Antimony vacancies in crystals that contain phosphorus: defect formation energy and maximum shift of a host atom

The table below holds defect formation energy and maximum shift of a host atom for 8 antimony vacancies in crystals that contain phosphorus. All values were calculated with PBE using VASP.

```
crystal    crystal structure                                      defect  defect formation energy (eV)  max. shift of a host atom (Å)
Zr2Co2SbP                R3m                Sb vacancy, cell of 23 atoms                         4.769                          0.069
AlGaSbP                  R3m                Sb vacancy, cell of 27 atoms                         2.106                          0.595
Al4Bi2SbP               P3m1                Sb vacancy, cell of 31 atoms                         2.670                          2.800
SbP                        –         Sb vacancy, sheet, cell of 31 atoms                         0.768                          0.670
Ga3Sb2P                 P3m1  Sb vacancy (site 3 of 4), cell of 35 atoms                         2.085                          2.966
Ga2SbP                 P-4m2                Sb vacancy, cell of 31 atoms                         1.737                          0.673
In4Sb3P                 Pmm2  Sb vacancy (site 1 of 2), cell of 31 atoms                         2.125                          0.883
AlInSbP                 Pmm2                Sb vacancy, cell of 31 atoms                         1.934                          0.619
```

Checked maximum shift of a host atom against defect formation energy: no clear connection in these data. Range of maximum shift of a host atom: from 0.069 Å for the Sb vacancy in Zr2Co2SbP to 2.966 Å for the Sb vacancy in Ga3Sb2P. Energies are for neutral defects, with atoms taken from or returned to the pure elements.